Calculations with LDA in Elk gave the densities of states near the Fermi level of 12 crystals that contain silicon. These values are collected in the table. The geometries were not relaxed in these runs. They had been relaxed with PBEsol before. The mean atomic mass comes from the formula alone. No calculation is needed for it.

```
crystal        structure  DOS within 0.2 eV of the Fermi level (states/eV per atom)  mean atomic mass (u)
NiSi               P2_13                                                       0.33                    43
Hf2V2SiGe           P4mm                                                       0.44                    93
TaNiSi      half-Heusler                                                       0.73                    89
Ru3Si2             P-6m2                                                       1.02                    72
ZrTi3Si3Ge            Pm                                                       0.30                    49
NiSi                Pnma                                                       0.26                    43
LaCu2Si             R-3m                                                       0.58                    74
ZnSiAs2           P4/mmm                                                       0.44                    61
SrSi2           I4_1/amd                                                       0.28                    48
ZrHfNi2Si4            Pm                                                       0.28                    62
NbCrSi             P-62m                                                       0.51                    58
LaRu3Si2          P6/mmm                                                       0.94                    83
```

The density of states near the Fermi level tends to follow the mean atomic mass. It is mostly higher where the mean atomic mass is higher. Hf2V2SiGe and Ru3Si2 break the tendency. With 93 u, the mean atomic mass of Hf2V2SiGe is higher than the 72 u of Ru3Si2. Its density of states near the Fermi level, 0.44 states/eV per atom, is lower than the 1.02 states/eV per atom of Ru3Si2. In density of states near the Fermi level, Ru3Si2 leads the table with 1.02 states/eV per atom. NiSi (Pnma) comes last with 0.26 states/eV per atom.